Crystals of four elements compared by mean nearest-neighbour distance and density

Calculated values only: mean nearest-neighbour distance and density of 9 crystals of four elements, obtained with the chgnet package at the CHGNet 0.3.0 level. Mean atomic mass follows from the chemical formula alone and is given for comparison. These calculations say nothing about whether every crystal here can be made. Several may exist only on paper.

```json
[
  {"crystal": "CaHf2W2S6", "structure": "P4/mmm", "mean atomic mass (u)": 87.01, "mean nearest-neighbour distance (Å)": 2.5215, "density (g/cm³)": 7.536},
  {"crystal": "Al2GaInP4", "structure": "Pm", "mean atomic mass (u)": 45.30, "mean nearest-neighbour distance (Å)": 2.3980, "density (g/cm³)": 3.445},
  {"crystal": "LaTi2CuO6", "structure": "P4/mmm", "mean atomic mass (u)": 39.42, "mean nearest-neighbour distance (Å)": 2.0945, "density (g/cm³)": 5.517},
  {"crystal": "Ca2TiVO6", "structure": "P4/mmm", "mean atomic mass (u)": 27.50, "mean nearest-neighbour distance (Å)": 2.0818, "density (g/cm³)": 3.938},
  {"crystal": "La2AlFeO6", "structure": "P4/mmm", "mean atomic mass (u)": 45.66, "mean nearest-neighbour distance (Å)": 2.0714, "density (g/cm³)": 6.504},
  {"crystal": "ZnAlGaO4", "structure": "R3m", "mean atomic mass (u)": 32.30, "mean nearest-neighbour distance (Å)": 1.9461, "density (g/cm³)": 5.018},
  {"crystal": "Co2NiPdO4", "structure": "P2/m", "mean atomic mass (u)": 43.37, "mean nearest-neighbour distance (Å)": 1.9258, "density (g/cm³)": 6.883},
  {"crystal": "TaV2BiO10", "structure": "Pm", "mean atomic mass (u)": 46.56, "mean nearest-neighbour distance (Å)": 1.8433, "density (g/cm³)": 5.388},
  {"crystal": "SrCaC2O6", "structure": "Pmc2_1", "mean atomic mass (u)": 24.77, "mean nearest-neighbour distance (Å)": 1.5352, "density (g/cm³)": 3.202}
]
```

Of all entries, CaHf2W2S6 has the highest density (7.536 g/cm³) and SrCaC2O6 the lowest (3.202 g/cm³). Sorting by mean atomic mass puts the crystals roughly, but not strictly, in order of rising density. Not every pair fits. TaV2BiO10 has 46.56 u for the mean atomic mass and Co2NiPdO4 has 43.37 u, but the density of TaV2BiO10 (5.388 g/cm³) is lower than that of Co2NiPdO4 (6.883 g/cm³). More room per atom (14.3 Å³ against 10.5 Å³) makes TaV2BiO10 less dense than Co2NiPdO4, even though its atoms are heavier. That follows from density being mean atomic mass divided by volume per atom. Similar mean atomic mass, different density: Al2GaInP4 has 45.30 u and 3.445 g/cm³, La2AlFeO6 has 45.66 u and 6.504 g/cm³.